**Mean nearest-neighbour distance and density for a set of crystals that contain lanthanum**

In this example we computed the mean nearest-neighbour distance and density of 13 crystals that contain lanthanum. Every calculation used AM05 and was run in SIESTA 5.4.2.

```
crystal             mean nearest-neighbour distance (Å)  density (g/cm³)
La6InCdC2 (P4/mmm)                                 2.81            6.456
KLaZr2O6 (Amm2)                                    2.19            5.366
LaScN2 (P4/mmm)                                    2.47            5.804
La2ScAlO6 (P-6m2)                                  2.05            5.191
La2CdSiO6 (R-3)                                    1.97            6.924
RbLaO2 (R-3m)                                      2.59            5.431
LaSb (rock salt)                                   3.23            6.404
Li3La (Cu3Au type)                                 3.36            2.480
LaLuO3 (P3m1)                                      2.27            8.331
La6ZnInC2 (P4/mmm)                                 2.79            6.272
La2Bi (I4/mmm)                                     3.35            8.038
LaP (rock salt)                                    2.99            5.254
La2AuPt (Amm2)                                     3.05           10.923
```

- We looked for a trend between the mean nearest-neighbour distance and the density and did not find one in this table.
- Of all the crystals, La2AuPt had the highest density (10.923 g/cm³), while Li3La had the lowest (2.480 g/cm³).
- The mean nearest-neighbour distance alone did not fix the density. For example, Li3La (3.36 Å) and La2Bi (3.35 Å) were very close in mean nearest-neighbour distance, but their density values, 2.480 g/cm³ and 8.038 g/cm³, were clearly apart.